## Minimum direct gap and effective electron mass of crystals that contain potassium

Calculations with r2SCAN+rVV10 in VASP give the minimum direct gap and effective electron mass of the 10 crystals that contain potassium listed in the table below. A word on the structures: they were relaxed with PBE before the calculations reported here. The mean atomic mass needs no calculation of this kind, since the formula determines it.

| crystal | minimum direct gap (eV) | mean atomic mass (u) | electron mass (mₑ) |
|---|---|---|---|
| KHf2BiO6 (Pmm2) | 3.7 | 70.11 | 1.21 |
| KLaTi2O6 (Amm2) | 2.9 | 36.97 | 1.00 |
| K2TeBr6 (Fm-3m) | 2.4 | 76.14 | 0.42 |
| K3LuI6 (Fm-3m) | 3.7 | 105.37 | 0.40 |
| K2SeBr6 (Fm-3m) | 2.2 | 70.73 | 0.39 |
| K2SnBr6 (Fm-3m) | 1.6 | 75.15 | 0.37 |
| KSn2BiO6 (Amm2) | 2.3 | 58.15 | 0.31 |
| KSn2BiO6 (Pmm2) | 2.4 | 58.15 | 0.31 |
| KNa2SbCl6 (P4/m) | 1.4 | 41.95 | 0.25 |
| KNa2SbBr6 (P4/m) | 1.0 | 68.63 | 0.19 |

As a broad tendency, the crystals with the larger minimum direct gap are also those with the larger effective electron mass, but the tendency admits exceptions. KSn2BiO6 (Pmm2) is an exception: its minimum direct gap is larger than that of K2SeBr6 (2.4 eV against 2.2 eV), yet its effective electron mass is smaller, 0.31 mₑ against 0.39 mₑ. It is useful to split the table. The 4 crystals that contain bromine average 1.8 eV in minimum direct gap, while the others average 2.7 eV.